**Crystals with the cubic perovskite structure: shear modulus and refractive index at 193 nm**

Listed below are 14 crystals with the cubic perovskite structure. For each, the shear modulus and refractive index at 193 nm were calculated with r2SCAN, using VASP 6.6.1.

| crystal | shear modulus (GPa) | refractive index at 193 nm |
|---|---|---|
| KCdF3 | 24.0 | 1.72 |
| CsCdF3 | 28.8 | 1.85 |
| MoPbO3 | 53.3 | 2.34 |
| PbZrO3 | 85.8 | 2.57 |
| TiGeO3 | 92.3 | 1.89 |
| SnPbO3 | 94.6 | 2.17 |
| HfPbO3 | 97.2 | 2.58 |
| CaTiO3 | 116.6 | 1.87 |
| LaGaO3 | 119.3 | 2.55 |
| SrTiO3 | 122.0 | 1.64 |
| LaAlO3 | 140.4 | 2.18 |
| GeSiO3 | 143.2 | 2.01 |
| YAlO3 | 154.4 | 2.69 |
| SrSiO3 | 163.6 | 2.15 |

The highest shear modulus in the table belongs to SrSiO3, at 163.6 GPa. The lowest belongs to KCdF3, at 24.0 GPa. The refractive index at 193 nm varies without a clear pattern when the crystals are compared by shear modulus.